Lattice parameter c and mean nearest-neighbour distance across a set of crystals of space group R-3c

The table below gives the lattice parameter c and mean nearest-neighbour distance of 14 crystals of space group R-3c, calculated with HSE06 in VASP. The mean atomic mass follows from the formula of each crystal and was not calculated.

```
crystal  mean atomic mass (u)   c (Å)  mean nearest-neighbour distance (Å)
Al2O3                    20.4  12.981                               1.8543
CdSiO3                   37.7  12.417                               1.8970
ScAlO3                   24.0  12.457                               1.9113
AlBiO3                   56.8  12.914                               1.9992
LaAlO3                   42.8  13.068                               2.0192
TaAgO3                   67.4  13.760                               2.0848
In2O3                    55.5  14.587                               2.1281
LaScO3                   46.4  13.865                               2.1444
SrSnO3                   50.9  13.909                               2.1475
SrHfO3                   62.8  14.077                               2.1637
SrZrO3                   45.4  14.179                               2.1786
LaAlS3                   52.4  15.443                               2.4830
In2S3                    65.2  17.665                               2.5594
LaAlSe3                  80.6  16.077                               2.6199
```

In most cases, going to a crystal with a larger lattice parameter c also brings a larger mean nearest-neighbour distance. A counterexample is Al2O3, which has a larger lattice parameter c than ScAlO3 (12.981 Å against 12.457 Å) and still a mean nearest-neighbour distance that is smaller (1.8543 Å against 1.9113 Å).

In2O3 and SrSnO3 form another exception. In2O3 has the larger lattice parameter c (14.587 Å against 13.909 Å), yet its mean nearest-neighbour distance is smaller, with 2.1281 Å compared with 2.1475 Å for SrSnO3. If we sort the table by mean nearest-neighbour distance, LaAlSe3 comes out on top with 2.6199 Å and Al2O3 at the bottom with 1.8543 Å.